### Values of minimum direct gap, density and mean nearest-neighbour distance in crystals of space group P-6m2

Calculations with PBEsol in Quantum ESPRESSO 7.5 supplied the minimum direct gap, density and mean nearest-neighbour distance of the 10 crystals of space group P-6m2 shown in the table. The column for mean atomic mass reflects only the formula of each crystal, not any calculated property.

```
crystal    minimum direct gap (eV)  density (g/cm³)  mean nearest-neighbour distance (Å)  mean atomic mass (u)
Ga2CuAgO4                      1.1             6.82                               1.9476                  46.9
BaSrO2                         2.8             5.83                               2.6145                  64.2
Ca2SeS                         2.7             2.72                               2.8067                  47.8
Cd2BrCl3                       1.0             3.78                               2.5519                  68.5
ScAlN2                         1.8             3.58                               2.0300                  25.0
MgPbSeS                        0.9             6.19                               2.7976                  85.6
In3IBr2                        0.7             4.94                               3.2682                 105.2
Cs6CuAuO2                      1.5             5.02                               2.9813                 109.0
Cs3BrCl2                       4.5             3.59                               3.4726                  91.6
ScZn2S3F                       1.6             4.55                               2.3861                  41.6
```

The mean nearest-neighbour distance is largest for Cs3BrCl2, with 3.4726 Å, and smallest for Ga2CuAgO4, with 1.9476 Å. The mean nearest-neighbour distance and the mean atomic mass tend to rise together in this table. One departure from the trend concerns Ca2SeS and Cd2BrCl3. The mean nearest-neighbour distance is 2.8067 Å for Ca2SeS and 2.5519 Å for Cd2BrCl3, while the mean atomic mass is 47.8 u and 68.5 u respectively, so the mean atomic mass of Ca2SeS is lower. Cs3BrCl2 is a further exception when compared with Cs6CuAuO2. Its mean nearest-neighbour distance is larger, 3.4726 Å versus 2.9813 Å, but its mean atomic mass is lower, 91.6 u versus 109.0 u. Although their mean nearest-neighbour distance is almost equal (2.8067 Å for Ca2SeS, 2.7976 Å for MgPbSeS), the two crystals differ markedly in mean atomic mass, with 47.8 u and 85.6 u.